## Volume per atom and formation energy of crystals that contain aluminium

I calculated the volume per atom and formation energy of 13 crystals that contain aluminium with SevenNet-0 in SevenNet 0.13.0, and the results are in the table below. Unlike the other columns, the mean atomic mass was not calculated but taken from the formula.

| crystal | mean atomic mass (u) | volume per atom (Å³) | formation energy (eV/atom) |
|---|---|---|---|
| AlGaInAs3 (Cm) | 72.7 | 25.5 | -0.361 |
| AlSn (WC type) | 72.8 | 25.2 | 0.170 |
| Al2SbP (F-43m) | 51.7 | 24.8 | -0.343 |
| Al6AsP5 (R3) | 32.6 | 21.3 | -0.621 |
| NbAl12 (Im-3) | 32.1 | 16.9 | -0.143 |
| Ti3AlC (Pm-3m) | 36.5 | 14.6 | -0.633 |
| Al2NiPd (P2_1/m) | 54.8 | 13.5 | -0.770 |
| Al3CoRu2 (Cmmm) | 57.0 | 13.1 | -0.675 |
| Al4Co3Ru (P4/mmm) | 48.2 | 12.2 | -0.661 |
| La3TiAl2O9 (P-3m1) | 44.2 | 11.5 | -3.290 |
| ScAlN2 (R-3m) | 25.0 | 10.0 | -1.537 |
| LuAlO3 (I4/mcm) | 50.0 | 10.0 | -3.302 |
| YAl4N5 (I4/m) | 26.7 | 9.9 | -1.134 |

AlSn has the highest formation energy in the table, 0.170 eV/atom, and LuAlO3 the lowest, -3.302 eV/atom. There is a general tendency for the volume per atom and the formation energy to rise together, though not in every case.

Compare AlGaInAs3 and NbAl12: the volume per atom is larger for AlGaInAs3 (25.5 Å³, against 16.9 Å³), but the formation energy is lower (-0.361 eV/atom, against -0.143 eV/atom). Although LuAlO3 and YAl4N5 are close in volume per atom (10.0 Å³ against 9.9 Å³), their formation energies are well apart, at -3.302 eV/atom and -1.134 eV/atom.